Here we compare 7 crystals of space group R-3m that contain tellurium. We calculate their minimum optical phonon frequency, maximum zone-centre phonon frequency without LO shift and lattice parameter c with PBE+D3(BJ), using GPAW. The formula fixes the mean atomic mass, so no calculation enters it.

```
crystal,min. optical phonon at Γ (cm⁻¹),"max. phonon at Γ, no LO shift (cm⁻¹)",mean atomic mass (u),c (Å)
TaTe2,110.4,221,145,20.50
Sb2TeSe2,58.1,192,106,28.53
Bi2Te2S,39.2,192,141,29.32
In2Te2S,-92.4,183,103,28.40
Sb2Te2Se,49.4,179,116,29.24
Sb2Te3,52.3,167,125,29.70
Bi2Te3,42.2,141,160,30.18
```

The lattice parameter c ranges from 20.50 Å for TaTe2 to 30.18 Å for Bi2Te3. On the whole, the crystals with the higher maximum zone-centre phonon frequency without LO shift have the smaller lattice parameter c. The tendency fails for Bi2Te2S against In2Te2S: the maximum zone-centre phonon frequency without LO shift of Bi2Te2S is higher (192 cm⁻¹ versus 183 cm⁻¹), and still its lattice parameter c is larger (29.32 Å versus 28.40 Å). In this table, a negative frequency marks an imaginary mode. An imaginary mode tells us that the structure is not stable in this form.